### Mean nearest-neighbour distance and surface energy for films with (11-20) faces

Below are the mean nearest-neighbour distance and surface energy of 14 films with (11-20) faces, each obtained from a MACE-MPA-0 calculation in MACE.

```
crystal,crystal structure,film,mean nearest-neighbour distance (Å),surface energy (J/m²)
AlNiCu2(11-20),P3m1,6.7 Å,2.4164,1.44
Ni(11-20),hcp,7.3 Å,2.3564,3.12
Co2Ni2Pt(11-20),R3m,6.4 Å,2.4195,2.23
SbAs(11-20),R3m,14.2 Å,2.6717,0.48
Zn3CdO4(11-20),P3m1,6.7 Å,1.9673,0.72
InP(11-20),wurtzite,4.2 Å,2.4961,0.45
AlInSbN(11-20),P3m1,3.9 Å,2.0828,0.26
InBP2(11-20),R3m,5.4 Å,2.0896,0.11
CoCu3(11-20),R-3m,7.5 Å,2.4434,1.71
MgZn2O3(11-20),P3m1,9.7 Å,1.9521,1.07
MgCdTe2(11-20),R3m,4.6 Å,2.7590,0.21
SnPbTeSe(11-20),R3m,6.7 Å,2.8534,0.33
ScTaPd2Sn2(11-20),R3m,4.5 Å,2.6299,1.20
LiGaAsI(11-20),R3m,10.4 Å,2.5386,0.31
```

In this set, the mean nearest-neighbour distance is no guide to the surface energy. Of all entries, Ni(11-20) shows the highest surface energy (3.12 J/m²) and InBP2(11-20) the lowest surface energy (0.11 J/m²). The mean surface energy is 2.26 J/m² among the 3 crystals that contain nickel and 0.62 J/m² among the others.